Calculated distance to the site's neighbours, maximum gap near the Fermi level and change in volume per atom of point defects in crystals that contain tungsten

These are calculated values, not measured ones: distance to the site's neighbours, maximum gap near the Fermi level and change in volume per atom for 7 point defects in crystals that contain tungsten, computed with r2SCAN using the unnamed plane-wave code.

| crystal | crystal structure | defect | mean distance to neighbours (Å) | max. gap near the Fermi level (eV) | change in volume (%) |
|---|---|---|---|---|---|
| WPb2O5 | C2/m | Ta-doped, cell of 32 atoms | 1.8555 | 3.3 | -2.9 |
| GaCuW2O8 | P2 | 3.12% N | 1.9203 | 0.7 | 0.1 |
| WO3 | P-42_1m | 4.17% F | 1.9804 | 1.0 | -0.2 |
| ZnWO4 | P2/c | Ga-doped, cell of 24 atoms | 2.0204 | 3.3 | -1.1 |
| MgWO4 | P2/c | S-doped, cell of 24 atoms | 2.1670 | 2.6 | 8.7 |
| CaWO4 | I4_1/a | Sc-doped, cell of 48 atoms | 2.2720 | 3.9 | -2.7 |
| BaCaW2O8 | I-4 | Sr-doped, cell of 48 atoms | 2.6365 | 4.8 | 1.4 |

There is a tendency for the distance to the site's neighbours to be larger where the maximum gap near the Fermi level is larger. Ta-doped WPb2O5 has a larger maximum gap near the Fermi level than WO3 with 4.17% F (3.3 eV vs. 1.0 eV), yet the distance to the site's neighbours of Ta-doped WPb2O5 is smaller: 1.8555 Å vs. 1.9804 Å. The maximum gap near the Fermi level ranges from 0.7 eV for GaCuW2O8 with 3.12% N up to 4.8 eV for Sr-doped BaCaW2O8.